Results for crystals that contain yttrium: density and mean nearest-neighbour distance

We calculated density and mean nearest-neighbour distance for 8 crystals that contain yttrium. The method was CHGNet 0.3.0 and the program was the chgnet package. The results are collected in the table below. The mean atomic mass is not a calculated result. It follows directly from the formula of each crystal.

\begin{tabular}{lrrr}
\hline
crystal & mean atomic mass (u) & density (g/cm³) & mean nearest-neighbour distance (Å) \\
\hline
YAlO3 (R-3c) & 32.8 & 5.2 & 1.978 \\
Y2MnFeO6 (P4/mmm) & 38.5 & 5.5 & 2.083 \\
GdY3Cu2O8 (Amm2) & 48.5 & 6.3 & 2.126 \\
La2YAlO6 (R-3) & 49.0 & 6.1 & 2.068 \\
YTaO4 (P2\_1) & 55.6 & 7.5 & 2.045 \\
YFe3 (R-3m) & 64.1 & 6.9 & 2.588 \\
Y2CdSe4 (spinel) & 86.6 & 4.9 & 2.750 \\
YZnIn (Imma) & 89.7 & 6.6 & 2.951 \\
\hline
\end{tabular}

For most crystals here, the mean nearest-neighbour distance and the mean atomic mass change in the same direction. A larger mean nearest-neighbour distance usually comes with a higher mean atomic mass. Y2MnFeO6 and YTaO4 go against this tendency. Y2MnFeO6 has the larger mean nearest-neighbour distance of the two (2.083 Å and 2.045 Å), but its mean atomic mass of 38.5 u is lower than that of YTaO4, which is 55.6 u. For the mean nearest-neighbour distance, the two ends of the range are YZnIn and YAlO3. YZnIn sits at the top with 2.951 Å, and YAlO3 sits at the bottom with 1.978 Å.